11 point defects in crystals that contain oxygen. Columns: gap between filled and empty levels and maximum atomic spin moment. Values calculated with PBEsol+D3, run in SIESTA 5.4.2. Structures relaxed beforehand with r2SCAN.

```
crystal	crystal structure	defect	gap between filled and empty levels (eV)	max. spin moment of an atom (μB)
CsSbP2O8	P-3	P vacancy, cell of 35 atoms	1.031	0.58
RbMgBO3	P6_3/mmc	Ge-doped, cell of 36 atoms	0.785	0.44
BPO4	I-4	B-on-P antisite, cell of 30 atoms	0.936	0.43
ZnCdO2	P3m1	N-doped, cell of 32 atoms	0.000	0.42
SbAsO4	–	F-doped, sheet, cell of 24 atoms	0.699	0.38
MgSiO3	C2/c	Sb-doped, cell of 60 atoms	0.471	0.30
Mg2SiO4	spinel	Mg vacancy, cell of 27 atoms	0.000	0.27
Sr3P2O8	R-3m	P vacancy, cell of 51 atoms	0.862	0.26
Li2SiO3	Cmc2_1	Li vacancy, cell of 47 atoms	0.000	0.20
CaSnO3	R-3	25% Ga	0.000	0.16
In2O3	R-3c	12.5% Cd	0.000	0.16
```

The 3 crystals that contain phosphorus average 0.943 eV in gap between filled and empty levels. The others average 0.244 eV. Crystals with a larger gap between filled and empty levels mostly have a larger maximum atomic spin moment as well. Counterexample: gap between filled and empty levels of the P vacancy in Sr3P2O8 is larger than that of N-doped ZnCdO2 (0.862 eV, 0.000 eV), yet the maximum atomic spin moment of the P vacancy in Sr3P2O8 is smaller (0.26 μB, 0.42 μB).